The table lists lattice parameter a and elastic constant C33 for 6 crystals with the rutile structure. All values were calculated with SevenNet-0 in SevenNet.

```
crystal,a (Å),C33 (GPa)
NbO2,5.02,281.9
SnO2,4.83,339.7
HfO2,4.86,408.3
GeO2,4.48,443.4
IrO2,4.55,472.4
SiO2,4.23,707.3
```

Of all crystals in the table, NbO2 has the largest lattice parameter a, with 5.02 Å. SiO2 has the smallest, with 4.23 Å. The data show an inverse tendency. A larger lattice parameter a generally comes with a lower elastic constant C33. HfO2 and SnO2 are an example of an exception. Although the lattice parameter a of HfO2 is larger, at 4.86 Å against 4.83 Å, its elastic constant C33 is higher, at 408.3 GPa against 339.7 GPa. The series SiO2 4.23 Å, GeO2 4.48 Å, SnO2 4.83 Å replaces one element by the next one down its group. Each step raises the lattice parameter a.